**A table of band gaps for crystals that contain oxygen**

The values in the following table, the band gaps of 13 crystals that contain oxygen, were obtained from rev-vdW-DF2 calculations in Quantum ESPRESSO. Unlike the other columns, the mean atomic mass is not calculated but taken from the chemical formula.

| crystal | mean atomic mass (u) | band gap (eV) |
|---|---|---|
| CO (rock salt) | 14.00 | 0.00 |
| WSiC2O8 (P3) | 30.33 | 0.00 |
| ZnSnO2 (Pmma) | 54.02 | 0.00 |
| MgGeSn4O6 (P4mm) | 55.65 | 0.73 |
| SrSnO2 (P4mm) | 59.58 | 1.12 |
| PbTiO3 (P4mm) | 60.61 | 1.81 |
| HfCu2SnO4 (Cm) | 61.04 | 0.00 |
| Sn5PbO8 (P-1) | 66.34 | 1.25 |
| CdSn7O8 (Cm) | 66.96 | 0.15 |
| Sb2TeO2 (R3m) | 80.62 | 0.32 |
| TaPb2SbO6 (Pmm2) | 81.31 | 0.61 |
| Te3CO (Cm) | 82.16 | 0.00 |
| Sn4Te2Se3SO2 (Pm) | 85.92 | 0.00 |

Sorting the crystals by mean atomic mass leaves their band gap without any recognisable pattern. For PbTiO3 and HfCu2SnO4, the mean atomic masses nearly agree at 60.61 u and 61.04 u, while the band gaps, 1.81 eV and 0.00 eV, are clearly apart.